# Table of density, density of states near the Fermi level and lattice parameter a for crystals of space group P4/mmm

Listed here are the density, density of states near the Fermi level and lattice parameter a of 9 crystals of space group P4/mmm. Each value was computed with vdW-DF3-opt1 in Quantum ESPRESSO 7.5.

| crystal | density (g/cm³) | DOS within 0.2 eV of the Fermi level (states/eV per atom) | a (Å) |
|---|---|---|---|
| Al2Ni3Cu | 7.11 | 0.50 | 2.9107 |
| CuPd2Sn | 10.74 | 0.40 | 3.9963 |
| Ti3In | 6.07 | 1.70 | 3.3136 |
| Nb3In | 8.83 | 0.64 | 3.4115 |
| Al2CuPt3 | 13.91 | 0.29 | 3.1549 |
| Al2CuRu3 | 8.93 | 1.12 | 2.9619 |
| Nb5Mo3 | 9.36 | 0.77 | 3.2164 |
| Al2CuRh3 | 9.05 | 0.51 | 2.9682 |
| Ta5Mo3 | 14.83 | 0.86 | 3.2112 |

The density does not follow the lattice parameter a in any clear way. Crystals that contain aluminium, 4 of them, have a mean lattice parameter a of 2.9989 Å. The remaining ones have a mean of 3.4298 Å. The lattice parameter a of Nb5Mo3 (3.2164 Å) is close to that of Ta5Mo3 (3.2112 Å). The density, though, is 9.36 g/cm³ for Nb5Mo3 and 14.83 g/cm³ for Ta5Mo3.